We calculated the outward shift of the neighbours and maximum shift of a host atom of 8 point defects in crystals that contain tin with PBE, using GPAW, and collect the results here.

| crystal | crystal structure | defect | mean outward shift of neighbours (Å) | max. shift of a host atom (Å) |
|---|---|---|---|---|
| SnO2 | P4_2/mnm | O vacancy, cell of 23 atoms | 0.0 | 0.07 |
| Ge2SnTe2Se | P3m1 | Sn-on-Ge antisite (6-fold site), cell of 24 atoms | 0.1 | 0.10 |
| Si5Sn3 | P-43m | Sn-on-Si antisite (next to 1 Si and 3 Sn), cell of 32 atoms | 0.2 | 0.18 |
| BaAg2SnSe4 | I222 | Ag-on-Sn antisite, cell of 32 atoms | 0.0 | 0.19 |
| Ge2SnPb2C | P3m1 | Ge vacancy (next to 4 Pb), cell of 23 atoms | -0.4 | 0.46 |
| SiGeSn | Pm | Sn vacancy (next to 2 Ge, 1 Si and 1 Sn), cell of 23 atoms | -0.5 | 0.68 |
| Si3Ge2Sn | Imm2 | Ge vacancy (next to 2 Ge and 2 Si), cell of 29 atoms | -0.6 | 2.13 |
| Si6Ge5Sn | Cm | Si vacancy (site 4 of 6), cell of 23 atoms | -0.6 | 2.22 |

The 5 crystals that contain germanium have a mean outward shift of the neighbours of -0.4 Å, and the others one of 0.1 Å. On the whole, a larger outward shift of the neighbours goes with a smaller maximum shift of a host atom, but not in every case. One exception is the Sn-on-Si antisite in Si5Sn3, with an outward shift of the neighbours of 0.2 Å and a maximum shift of a host atom of 0.18 Å, compared with the O vacancy in SnO2, with an outward shift of the neighbours of 0.0 Å and a maximum shift of a host atom of 0.07 Å. Its outward shift of the neighbours is larger, but its maximum shift of a host atom is larger.